Maximum atomic spin moment and volume per atom across crystals that contain cobalt

The numbers in this table are calculated, not measured: maximum atomic spin moment and volume per atom for 9 crystals that contain cobalt, from PBE runs in the unnamed code.

\begin{tabular}{lrr}
\hline
crystal & max. spin moment of an atom (μB) & volume per atom (Å³) \\
\hline
Fe2Co2Ni (I4mm) & 2.565 & 11.257 \\
Co2Cu (I4/mmm) & 1.637 & 11.298 \\
MnFeCoNi (P4mm) & 3.254 & 11.900 \\
Mn3Co2Ni (P4/mmm) & 3.191 & 11.938 \\
Fe3Co2Pt (P2/m) & 2.869 & 12.431 \\
FeCoNiPt (P4/mmm) & 2.877 & 12.459 \\
Ta3AlCo8 (R3m) & 0.493 & 12.465 \\
Mn3In2Co6Sb (P-3m1) & 3.093 & 13.394 \\
Mn3Co3Sb2As (P-62m) & 3.029 & 14.547 \\
\hline
\end{tabular}

Of all crystals in the table, Mn3Co3Sb2As has the largest volume per atom (14.547 Å³) and Fe2Co2Ni the smallest volume per atom (11.257 Å³). There is no obvious pattern linking maximum atomic spin moment to volume per atom among these crystals.